Crystals of space group Im-3m that contain chlorine: lattice parameters a

For 10 crystals of space group Im-3m that contain chlorine we calculated the lattice parameters a with PBE, using VASP. The results are collected in the table below. Unlike the other columns, the mean atomic mass is obtained from the formula rather than from the calculations.

| crystal | mean atomic mass (u) | a (Å) |
|---|---|---|
| Hf4Cl | 149.88 | 6.062 |
| Hf4Cl3 | 117.19 | 6.484 |
| Ag4Cl | 93.39 | 6.183 |
| Zr7Cl | 84.25 | 7.107 |
| Ga4ICl3 | 64.02 | 7.589 |
| ZnCl4 | 41.44 | 6.146 |
| K4BeCl3 | 33.97 | 7.850 |
| Si4Cl | 29.56 | 5.832 |
| Al4Cl | 28.68 | 6.230 |
| Li5Cl3 | 17.63 | 6.749 |

Values of the lattice parameter a range from 5.832 Å for Si4Cl to 7.850 Å for K4BeCl3. The lattice parameter a gives no useful indication of the mean atomic mass for the crystals listed here. With lattice parameters a of 6.183 Å and 6.230 Å, Ag4Cl and Al4Cl are nearly matched, but the mean atomic mass of Ag4Cl is 93.39 u and that of Al4Cl is 28.68 u.